The calculations used PBE+D3(BJ) as implemented in VASP. They were carried out for 10 point defects in crystals that contain hafnium. The table gives the resulting defect formation energy, density of states near the Fermi level and maximum shift of a host atom.

\begin{tabular}{lrrrrr}
\hline
crystal & crystal structure & defect & defect formation energy (eV) & DOS within 0.4 eV of the Fermi level (states/eV per atom) & max. shift of a host atom (Å) \\
\hline
Hf2TeSe2S & P3m1 & Te-on-S antisite, +1.2\% biaxial strain in the (0001) plane, cell of 24 atoms & 1.37 & 0.17 & 0.107 \\
Hf2Te2SeS & P3m1 & F interstitial, cell of 25 atoms & -2.69 & 0.19 & 0.405 \\
Hf3TeSe3S2 & P3m1 & Li interstitial, cell of 37 atoms & -1.65 & 0.21 & 0.201 \\
Hf2TaSeS5 & P3m1 & S vacancy (site 5 of 5), cell of 35 atoms & 3.36 & 0.25 & 0.410 \\
HfTeSe & P3m1 & Te vacancy, cell of 26 atoms & 2.80 & 0.34 & 0.287 \\
Hf2Te3Se & P3m1 & Hf vacancy (next to 3 Se and 3 Te), cell of 23 atoms & 3.79 & 0.36 & 1.817 \\
ZrHfTe2Se2 & P2/m & Zr vacancy, cell of 23 atoms & 5.00 & 0.37 & 0.367 \\
HfTi4Se10 & P-3m1 & Ti vacancy (site 2 of 2), cell of 44 atoms & 5.87 & 0.41 & 0.135 \\
HfTaSe2S2 & Pm & S vacancy (next to 2 Hf and 1 Ta), cell of 23 atoms & 3.89 & 0.41 & 0.423 \\
HfTeS & P-6m2 & Te-on-S antisite, cell of 24 atoms & 1.20 & 0.55 & 0.162 \\
\hline
\end{tabular}

Sorting the crystals by defect formation energy does not put them in any clear order of maximum shift of a host atom. The maximum shift of a host atom ranges from 0.107 Å for the Te-on-S antisite in Hf2TeSe2S to 1.817 Å for the Hf vacancy in Hf2Te3Se.

Defect charge: neutral. Reference for exchanged atoms: the pure elements.